Calculated values of the defect formation energy, outward shift of the neighbours, maximum shift of a host atom and density of states near the Fermi level are reported for 9 point defects in crystals that contain silicon. The unnamed code was used throughout, with PBEsol as the method.

| crystal | crystal structure | defect | defect formation energy (eV) | mean outward shift of neighbours (Å) | max. shift of a host atom (Å) | DOS within 0.4 eV of the Fermi level (states/eV per atom) |
|---|---|---|---|---|---|---|
| CeCo2Si2 | I4/mmm | Ce vacancy, cell of 24 atoms | 4.313 | −0.01 | 0.05 | 1.218 |
| HfCoNiSi2 | I-4m2 | Si-on-Co antisite, cell of 25 atoms | 1.497 | 0.14 | 0.14 | 0.557 |
| ThCoSi3 | I4mm | Th-on-Co antisite, cell of 25 atoms | 7.407 | 0.32 | 1.01 | 0.557 |
| Co3NiSi8 | Cmmm | Co-on-Si antisite (next to 2 Co and 2 Ni), cell of 24 atoms | 1.419 | 0.02 | 0.04 | 0.406 |
| HfReSi | P-62m | Hf-on-Re antisite, cell of 27 atoms | 1.360 | 0.06 | 0.09 | 0.370 |
| HfPtSi2 | Pmn2_1 | Pt-on-Si antisite (next to 4 Hf, 3 Pt and 3 Si), cell of 32 atoms | −0.909 | 0.04 | 0.22 | 0.363 |
| TiWSi3C5 | P3m1 | C vacancy (next to 1 Si and 3 Ti), cell of 39 atoms | 1.254 | −0.09 | 0.18 | 0.345 |
| Pt8Si3Ge | P2/m | Si vacancy (site 1 of 2), cell of 23 atoms | 3.011 | −0.05 | 0.10 | 0.322 |
| ZrTiSi4 | Amm2 | Zr vacancy, cell of 29 atoms | 3.735 | −0.13 | 0.24 | 0.270 |

Among the crystals considered, the Ce vacancy in CeCo2Si2 has the highest density of states near the Fermi level, at 1.218 states/eV per atom, while the lowest density of states near the Fermi level, 0.270 states/eV per atom, is obtained for the Zr vacancy in ZrTiSi4. A tendency for the density of states near the Fermi level to be higher in crystals whose outward shift of the neighbours is larger can be seen in the table. Contrary to this tendency, the Hf-on-Re antisite in HfReSi has a larger outward shift of the neighbours than the Ce vacancy in CeCo2Si2 (0.06 Å against −0.01 Å), while its density of states near the Fermi level is lower (0.370 states/eV per atom against 1.218 states/eV per atom).